## Computed change in volume per atom and distance to the site's neighbours for a set of silver-doped crystals

The entries of the following table give the change in volume per atom and distance to the site's neighbours of 10 silver-doped crystals, as computed with LDA in CP2K.

```
crystal    crystal structure                      defect  change in volume (%)  mean distance to neighbours (Å)
Mg2Ti3O8              P6_3mc  Ag-doped, cell of 26 atoms                   3.0                             2.10
CdSnP2                 I-42d  Ag-doped, cell of 32 atoms                  -0.8                             2.44
GeSb2Te4                 R3m  Ag-doped, cell of 28 atoms                  -1.4                             2.82
Mg2Ge           antifluorite  Ag-doped, cell of 24 atoms                  -0.9                             2.75
SnPbTeS                  R3m  Ag-doped, cell of 28 atoms                  -2.2                             2.88
Al2CdSe4            I4_1/amd  Ag-doped, cell of 28 atoms                  -0.8                             2.54
CdZnS2                 P-4m2  Ag-doped, cell of 32 atoms                  -0.9                             2.45
Mg2InCuS4              I-42m  Ag-doped, cell of 32 atoms                   1.7                             2.47
ZnTe                wurtzite  Ag-doped, cell of 36 atoms                   0.4                             2.69
KBi2             cubic Laves  Ag-doped, cell of 24 atoms                  -2.7                             3.10
```

The two ends of the range in change in volume per atom are marked by Ag-doped Mg2Ti3O8, with 3.0 %, and by Ag-doped KBi2, with -2.7 %. On the whole, the distance to the site's neighbours runs against the change in volume per atom, with crystals of larger change in volume per atom mostly showing a smaller distance to the site's neighbours. A counterexample is provided by Ag-doped ZnTe, whose change in volume per atom of 0.4 % is larger than the -0.9 % of Ag-doped CdZnS2, while its distance to the site's neighbours of 2.69 Å is larger than that of Ag-doped CdZnS2, which is 2.45 Å. Averaged over the 3 crystals that contain magnesium, the change in volume per atom is 1.3 %, compared with -1.2 % for the others.